# Log entry: change in volume per atom and distance to the site's neighbours of point defects in crystals that contain magnesium

The table below lists change in volume per atom and distance to the site's neighbours for 12 point defects in crystals that contain magnesium, all calculated with MACE-MPA-0+D3(BJ) in MACE.

```
crystal       crystal structure                      defect  change in volume (%)  mean distance to neighbours (Å)
Mg2Zn2SiGeS8               C2/m  Sb-doped, cell of 56 atoms                 1.225                            2.600
MgZnSe2                    R-3m  Al-doped, cell of 28 atoms                 0.016                            2.583
MgZnSi2As4                  I-4                    12.5% Ga                 1.061                            2.434
MgCd3Se2S2                 P3m1  Cu-doped, cell of 32 atoms                -1.304                            2.420
MgZn5O6                      R3                    16.7% Cl                 9.189                            2.394
Mg2Zn3HgS6                 P3m1  Li-doped, cell of 36 atoms                 0.548                            2.393
Mg2CdO3                    C2/m                     5.56% P                 4.418                            2.381
MgCd3O4                   P-43m                     16.7% Y                 2.006                            2.165
Ba2MgWO6                  Fm-3m  Cu-doped, cell of 40 atoms                 0.060                            2.134
MgGa2O4                  spinel  In-doped, cell of 28 atoms                 2.813                            2.064
MgZn4CdO6                  P3m1   N-doped, cell of 36 atoms                -0.069                            1.961
Mg3ZnGe2O8                 R-3m  Si-doped, cell of 28 atoms                -1.768                            1.682
```

- The distance to the site's neighbours runs from 1.682 Å for Si-doped Mg3ZnGe2O8 up to 2.600 Å for Sb-doped Mg2Zn2SiGeS8.
- In this table, change in volume per atom and distance to the site's neighbours don't show any clear relation.
- Among the crystals, 7 contain oxygen. Their mean distance to the site's neighbours is 2.112 Å, against 2.486 Å for the remaining ones.